Each row of the table below is one of 8 crystals that contain cobalt. The columns give the formation energy and mean nearest-neighbour distance, which we calculated with AM05 in VASP.

| crystal | structure | formation energy (eV/atom) | mean nearest-neighbour distance (Å) |
|---|---|---|---|
| CoAuSn | I4/mmm | -0.0044 | 2.6381 |
| Zr3Co3Si2Ge | P-6 | -0.8399 | 2.5074 |
| TaAl2CoNi2 | Amm2 | -0.4378 | 2.4854 |
| Al3Co2Ru | P4/mmm | -0.6205 | 2.4821 |
| FeCo3Ni3Pt | P4mm | -0.0404 | 2.4722 |
| TiAl2CoNi2 | Amm2 | -0.5657 | 2.4591 |
| CoGe2 | Cmce | -0.2555 | 2.4398 |
| Nb3Co3Si2Ge | P-6 | -0.6410 | 2.4330 |

We also compared the formation energy with the mean nearest-neighbour distance, but in this table the two showed no clear relation. Looking down the mean nearest-neighbour distance column, we found the largest value for CoAuSn (2.6381 Å) and the smallest for Nb3Co3Si2Ge (2.4330 Å).